We consider 16 crystals of four elements. Their transverse speed of sound and density were computed in UPET at the PET-OMAD-S level and are listed below.

```json
[
  {"crystal": "Cd4Hg2Se5S", "structure": "P3m1", "transverse speed of sound (km/s)": 1.48, "density (g/cm³)": 6.4},
  {"crystal": "GaAuPdSb", "structure": "P3m1", "transverse speed of sound (km/s)": 1.49, "density (g/cm³)": 10.5},
  {"crystal": "ZnCd3TeSe3", "structure": "P3m1", "transverse speed of sound (km/s)": 1.67, "density (g/cm³)": 5.7},
  {"crystal": "Bi4TeSeO4", "structure": "Cmmm", "transverse speed of sound (km/s)": 1.75, "density (g/cm³)": 9.6},
  {"crystal": "InAgTeSe", "structure": "P1", "transverse speed of sound (km/s)": 1.79, "density (g/cm³)": 7.5},
  {"crystal": "YTlTeS", "structure": "C2/m", "transverse speed of sound (km/s)": 1.85, "density (g/cm³)": 6.6},
  {"crystal": "ZrNbPd2Si4", "structure": "Pm", "transverse speed of sound (km/s)": 2.52, "density (g/cm³)": 6.9},
  {"crystal": "WMoSiC", "structure": "Pmm2", "transverse speed of sound (km/s)": 2.82, "density (g/cm³)": 10.5},
  {"crystal": "ScHfNi4Si4", "structure": "Cmmm", "transverse speed of sound (km/s)": 3.00, "density (g/cm³)": 7.1},
  {"crystal": "Al3Ga3Sb2P4", "structure": "Cm", "transverse speed of sound (km/s)": 3.08, "density (g/cm³)": 4.0},
  {"crystal": "Hf3WCN3", "structure": "P4mm", "transverse speed of sound (km/s)": 3.10, "density (g/cm³)": 14.3},
  {"crystal": "Sc2GaBiN4", "structure": "C2/m", "transverse speed of sound (km/s)": 3.47, "density (g/cm³)": 7.2},
  {"crystal": "Y2ScGaN4", "structure": "R-3m", "transverse speed of sound (km/s)": 3.48, "density (g/cm³)": 5.9},
  {"crystal": "Al2BAs2P", "structure": "Imm2", "transverse speed of sound (km/s)": 3.72, "density (g/cm³)": 3.7},
  {"crystal": "Ta2Nb3VC6", "structure": "C2/m", "transverse speed of sound (km/s)": 3.95, "density (g/cm³)": 9.9},
  {"crystal": "Al2GaPN2", "structure": "Cm", "transverse speed of sound (km/s)": 4.56, "density (g/cm³)": 3.8}
]
```

The density reaches its maximum for Hf3WCN3 and its minimum for Al2BAs2P. The two values are 14.3 g/cm³ and 3.7 g/cm³. The table gives no sign of a clear link between the transverse speed of sound and the density. The mean density is 11.6 g/cm³ among the 3 crystals that contain carbon. It is 6.5 g/cm³ among all other entries.